## The density of states near the Fermi level, mean nearest-neighbour distance and work function of films that contain indium

What follows is a set of 15 films that contain indium, with the density of states near the Fermi level, mean nearest-neighbour distance and work function of each worked out by calculation with PBEsol in VASP.

| crystal | crystal structure | film | DOS within 0.2 eV of the Fermi level (states/eV per atom) | mean nearest-neighbour distance (Å) | work function (eV) |
|---|---|---|---|---|---|
| In3Sn2(001) | – | 11 Å, Sn at the surface | 0.49 | 3.2622 | 4.158 |
| Mg2InCd(110) | – | 9 Å, Cd at the surface | 0.50 | 3.1284 | 3.955 |
| GaIn2(001) | I4/mmm | 18.9 Å | 0.42 | 3.0647 | 4.050 |
| InAg2Sn(010) | P2_1/m | 7.4 Å | 0.41 | 2.8466 | 4.293 |
| InAu2Sb(100) | Pmmn | 8.7 Å | 0.33 | 2.7531 | 4.472 |
| InPd(110) | CsCl type | 9.2 Å | 0.39 | 2.7496 | 4.570 |
| MgZrInRu(110) | P4mm | 9.3 Å | 0.72 | 2.7308 | 4.166 |
| InPdSn2(11-20) | P-3m1 | 8.9 Å | 0.52 | 2.7143 | 4.423 |
| InPd2Sb(100) | Pmn2_1 | 7.9 Å | 0.39 | 2.6316 | 4.527 |
| InNi(110) | CsCl type | 6.6 Å | 0.65 | 2.6299 | 4.519 |
| InCo(110) | CsCl type | 8.7 Å | 1.06 | 2.6185 | 4.626 |
| La2InNi2(100) | P4/mbm | 7.5 Å | 0.72 | 2.5809 | 2.671 |
| ZnInNiBi(11-20) | P3m1 | 6.4 Å | 0.65 | 2.5365 | 4.444 |
| Zr2InC(11-20) | P6_3/mmc | 8.3 Å | 0.80 | 2.4069 | 3.143 |
| InAg2IN2(100) | I-4m2 | 4.3 Å | 0.74 | 2.2296 | 4.815 |

Of all the crystals here, InCo(110) has the highest density of states near the Fermi level, at 1.06 states/eV per atom, and InAu2Sb(100) the lowest density of states near the Fermi level, at 0.33 states/eV per atom. Where the mean nearest-neighbour distance is larger, the density of states near the Fermi level is usually lower. One pair that breaks the pattern is Mg2InCd(110) and InPd2Sb(100). Although Mg2InCd(110) has a larger mean nearest-neighbour distance (3.1284 Å, compared with 2.6316 Å for InPd2Sb(100)), its density of states near the Fermi level is higher (0.50 states/eV per atom, compared with 0.39 states/eV per atom). A further exception comes from In3Sn2(001) and InAu2Sb(100). The mean nearest-neighbour distance of In3Sn2(001) is larger, 3.2622 Å compared with 2.7531 Å, but its density of states near the Fermi level of 0.49 states/eV per atom is higher than the 0.33 states/eV per atom found for InAu2Sb(100). A mean density of states near the Fermi level of 0.43 states/eV per atom for the 3 crystals that contain palladium compares with 0.62 states/eV per atom for all the others.